Bulk modulus, c-axis product of resistivity and mean free path, Drude plasma energy and elastic constant C13 of crystals of two elements

Here we compare 8 crystals of two elements. For each one the table gives the bulk modulus, c-axis product of resistivity and mean free path, Drude plasma energy and elastic constant C13. The values come from PBEsol calculations in VASP.

| crystal | structure | bulk modulus (GPa) | c-axis product of resistivity and mean free path (×10⁻¹⁶ Ω m²) | Drude plasma energy (eV) | C13 (GPa) |
|---|---|---|---|---|---|
| TaNi2 | I4/mmm | 236.1 | 14.9 | 4.24 | 157.7 |
| SrAl4 | I4/mmm | 57.6 | 42.3 | 4.40 | 35.8 |
| Ag2H | CdI2 type | 121.9 | 10.8 | 6.45 | 84.0 |
| SiSn3 | P-4m2 | 49.4 | 8.9 | 8.73 | 36.5 |
| Al3Ni | P-6m2 | 105.3 | 9.8 | 6.39 | 77.2 |
| MoGe2 | I4/mmm | 180.0 | 22.1 | 2.53 | 89.6 |
| AgO | P4_2/mmc | 122.4 | 12.0 | 3.42 | 120.1 |
| AlAg | WC type | 106.2 | 11.9 | 6.78 | 77.3 |

The bulk modulus of TaNi2 is 236.1 GPa. This is the highest value here. The lowest value belongs to SiSn3, at 49.4 GPa. The elastic constant C13 and the bulk modulus tend to rise together. A higher elastic constant C13 usually goes with a higher bulk modulus. An exception is SiSn3 against SrAl4. Its elastic constant C13 is higher (36.5 GPa against 35.8 GPa), yet its bulk modulus is lower (49.4 GPa against 57.6 GPa).